Table of quasiparticle mass enhancement and Sommerfeld coefficient for crystals that contain aluminium

Listed below are the calculated quasiparticle mass enhancement and Sommerfeld coefficient of 17 crystals that contain aluminium. The calculations were done with PBEsol+DMFT in w2dynamics. We did not relax the structures again. They had already been relaxed with r2SCAN. The DMFT results are for the paramagnetic state at 600 K. The mean atomic mass is given for reference. It depends only on the formula and was not computed.

```
crystal,mean atomic mass (u),mass enhancement,Sommerfeld coefficient γ (mJ/(K²·mol of atoms))
HfNbAlN3 (P3m1),56.7,1.095,0.4
NbAl (P4/mmm),59.9,1.100,1.6
Al4Ni3Cu (Cmmm),43.4,1.115,0.7
AlNi2AgTe4 (I-42m),95.3,1.551,2.7
Al3Rh2 (P-3m1),57.4,1.043,1.4
V2AlC (R-3m),35.2,1.250,2.6
Al8Pt7Ru (Pm-3m),105.2,1.072,1.1
TiAlCu2 (P4/mmm),50.5,1.399,2.9
Al2CoNi5 (I4/mmm),50.8,2.019,8.2
Al5CoRu4 (P4/mmm),59.8,1.228,2.0
AlNi (CsCl type),42.8,1.153,1.0
TaAl3Ni2 (P4/mmm),63.2,1.093,0.9
Ti4Al3CoCu8 (P4/mmm),52.5,1.632,3.8
V3Al (Pm-3n),45.0,1.420,8.3
TiNbAl4 (Amm2),41.5,1.113,1.1
Nb6AlSn (Pm-3),87.9,1.132,4.4
AlGaRh2 (P-3m1),75.6,1.083,0.8
```

Of all entries, V3Al shows the largest Sommerfeld coefficient, at 8.3 mJ/(K²·mol of atoms), while HfNbAlN3 shows the smallest Sommerfeld coefficient, at 0.4 mJ/(K²·mol of atoms). In most cases, a larger Sommerfeld coefficient goes together with a larger quasiparticle mass enhancement. A comparison of Al3Rh2 with Al4Ni3Cu runs against this tendency: Al3Rh2 has a larger Sommerfeld coefficient (1.4 mJ/(K²·mol of atoms) against 0.7 mJ/(K²·mol of atoms)), and yet its quasiparticle mass enhancement, 1.043, is smaller than the 1.115 of Al4Ni3Cu. Averaged over the 3 crystals that contain cobalt, the Sommerfeld coefficient is 4.7 mJ/(K²·mol of atoms). For the others, the mean is 2.1 mJ/(K²·mol of atoms).

Calculations of this kind do not show whether all of these crystals can be made, and some of them exist only on paper.